For 12 films that contain platinum, I calculated the work function and surface energy with r2SCAN, using VASP 6.6.1. The values are collected below.

```
crystal,crystal structure,film,work function (eV),surface energy (J/m²)
Cu2Pt(100),I4/mmm,6.9 Å,4.546,2.0
PaPt3(0001),P6_3/mmc,5.0 Å,4.778,1.4
Pt3Rh(111),Cu3Au type,4.5 Å,5.609,1.8
CaGaPt(010),Pnma,4.4 Å,2.617,1.0
Pd2Pt7(0001),P-31m,20.3 Å,5.744,1.6
Al2Pt(311),antifluorite,3.6 Å,4.299,1.8
Au8Pt(001),I4/mmm,4.1 Å,5.413,1.2
Cu5Pt(001),P2/m,12.5 Å,4.894,1.7
PdPtSiGe(010),Pmc2_1,12.2 Å,4.276,1.6
PdPtAs4(100),P-1,16.7 Å,4.974,1.4
PtIrSiGe(100),Pmn2_1,7.2 Å,4.910,1.8
PtAs(10-10),NiAs type,13.4 Å,4.929,0.6
```

- The surface energy ranges from 0.6 J/m² for PtAs(10-10) to 2.0 J/m² for Cu2Pt(100).
- Comparing the work function with the surface energy across the table, no consistent relation emerges.
- PtIrSiGe(100) and PtAs(10-10) have nearly the same work function (4.910 eV and 4.929 eV), but clearly different surface energies (1.8 J/m² and 0.6 J/m²).